The table lists longitudinal speed of sound, shear modulus and bulk modulus for 11 crystals of two elements, all calculated with PET-OMat-S in UPET 0.3.1.

```
crystal     structure  longitudinal speed of sound (km/s)  shear modulus (GPa)  bulk modulus (GPa)
CaTe        rock salt                               4.058                23.53               38.61
BeSe         wurtzite                               5.942                54.67               75.42
ThAl             Cmcm                               3.598                26.37               68.88
ZrO2         I4_1/amd                               7.018                43.47              172.24
Cr3Ge2          P-6m2                               4.749                66.21               71.09
Si13Ge            R3m                               8.050                58.84               84.74
Ga4Au            Ccce                               3.048                13.26               58.51
In2Cu    antifluorite                               3.354                21.99               55.43
ZnO         rock salt                               5.975                56.67              160.17
LuBi        rock salt                               2.848                25.89               50.44
MnFe7            Cmmm                               5.516                81.02              140.66
```

A tendency showed between bulk modulus and longitudinal speed of sound: the two mostly rose together. Ga4Au and CaTe did not fit the tendency. Ga4Au had the higher bulk modulus, 58.51 GPa against 38.61 GPa, and still the lower longitudinal speed of sound, 3.048 km/s against 4.058 km/s. The highest longitudinal speed of sound was found for Si13Ge, at 8.050 km/s. The lowest longitudinal speed of sound was that of LuBi, at 2.848 km/s.